**Band gaps for crystals that contain oxygen**

The following band gaps of 11 crystals that contain oxygen come from calculations I ran in FLEUR with LDA. Before these calculations, I relaxed all structures with PBEsol. The mean atomic mass needs no calculation. I derived it from the formula of each crystal.

| crystal | band gap (eV) | mean atomic mass (u) |
|---|---|---|
| ZnNiO2 (R-3m) | 0.00 | 39.0 |
| La3Al2RuO9 (P4/mmm) | 0.00 | 47.7 |
| CoSb2O6 (P4_2/mnm) | 0.00 | 44.3 |
| SnPbO3 (P4mm) | 1.12 | 74.8 |
| Rb2O (antifluorite) | 1.36 | 62.3 |
| ScNbPb2O6 (P4/mmm) | 1.38 | 64.8 |
| Ca2TiSiO6 (P4/mmm) | 1.72 | 25.2 |
| TiO2 (P4_2/mnm) | 1.81 | 26.6 |
| HfTi3O8 (Immm) | 1.95 | 37.5 |
| HfPbO3 (P4mm) | 2.17 | 86.7 |
| Y2ScAlO6 (P-6m2) | 3.05 | 34.6 |

Sorting by band gap does not bring the mean atomic mass into any clear order.